Computed maximum shift of a host atom and maximum gap near the Fermi level, point defects in crystals that contain gallium

Scope: 10 point defects in crystals that contain gallium. Quantities: maximum shift of a host atom and maximum gap near the Fermi level. Method: r2SCAN, run in VASP 6.6.1.

| crystal | crystal structure | defect | max. shift of a host atom (Å) | max. gap near the Fermi level (eV) |
|---|---|---|---|---|
| GaAlAs2 | Cm | As vacancy (site 6 of 6), cell of 35 atoms | 0.42 | 0.64 |
| GaInN2 | R3m | O interstitial, cell of 29 atoms | 0.59 | 0.79 |
| AlGaS3 | Cm | Al interstitial, cell of 31 atoms | 2.10 | 0.81 |
| GaInCu2O4 | P-3m1 | O vacancy (next to 1 Cu and 3 Ga), cell of 31 atoms | 0.44 | 1.04 |
| Ga2HgS4 | I-4 | S interstitial, cell of 36 atoms | 0.76 | 1.33 |
| AlGa4In3P8 | Pm | Ga-on-In antisite (site 1 of 3), cell of 32 atoms | 0.14 | 1.44 |
| AlGa2InP4 | Amm2 | Al-on-In antisite, cell of 32 atoms | 0.14 | 1.60 |
| ScAlGa3InN6 | R3 | N vacancy (next to 3 Ga and 1 Sc), cell of 23 atoms | 0.23 | 1.77 |
| Ga4InN5 | I-4 | N vacancy (next to 3 Ga and 1 In), cell of 29 atoms | 0.31 | 2.18 |
| Al2GaB3N6 | P31m | Ga-on-Al antisite, cell of 36 atoms | 0.06 | 4.52 |

The maximum gap near the Fermi level and the maximum shift of a host atom tend to move in opposite directions. Where the maximum gap near the Fermi level is larger, the maximum shift of a host atom is mostly smaller. The tendency does not hold for the S interstitial in Ga2HgS4 and the As vacancy in GaAlAs2. Although the S interstitial in Ga2HgS4 has the larger maximum gap near the Fermi level, 1.33 eV against 0.64 eV, its maximum shift of a host atom of 0.76 Å is larger than the 0.42 Å of the As vacancy in GaAlAs2.